## Calculated mean nearest-neighbour distance, degree of spin polarisation near the Fermi level and density of states near the Fermi level for crystals that contain nickel

The table below gives the mean nearest-neighbour distance, degree of spin polarisation near the Fermi level and density of states near the Fermi level for 10 crystals that contain nickel. All numbers come from LDA calculations run in GPAW 26.7.0.

```
crystal             mean nearest-neighbour distance (Å)  degree of spin polarisation (%)  DOS within 0.2 eV of the Fermi level (states/eV per atom)
MnFeNi4Pt2 (Pmmm)                                 2.529                              9.7                                                       0.93
NiRh2 (P-3m1)                                     2.526                              6.7                                                       1.62
Co2NiRh (Pmm2)                                    2.458                             26.2                                                       1.11
MnNi (CsCl type)                                  2.449                             28.9                                                       1.06
FeNi3 (Cu3Au type)                                2.439                             59.6                                                       0.78
NiCu (P3m1)                                       2.431                             56.3                                                       1.13
FeNi4 (Immm)                                      2.422                             65.7                                                       1.20
FeNi (CsCl type)                                  2.400                             80.0                                                       1.59
MnCoNi2 (C2/m)                                    2.393                             20.3                                                       1.54
Cs2TlNiF6 (Fm-3m)                                 2.187                            100.0                                                       0.23
```

Among these crystals, the degree of spin polarisation near the Fermi level is highest for Cs2TlNiF6, with 100.0 %. It is lowest for NiRh2, with 6.7 %. When the degree of spin polarisation near the Fermi level is higher, the mean nearest-neighbour distance is usually smaller.

The trend does not hold for FeNi3 and MnCoNi2. FeNi3 has a degree of spin polarisation near the Fermi level of 59.6 %, while MnCoNi2 has 20.3 %. However, FeNi3 has a mean nearest-neighbour distance of 2.439 Å, which is larger than the 2.393 Å of MnCoNi2. The 3 crystals that contain manganese have a mean degree of spin polarisation near the Fermi level of 19.6 %. The other crystals have a mean degree of spin polarisation near the Fermi level of 56.4 %.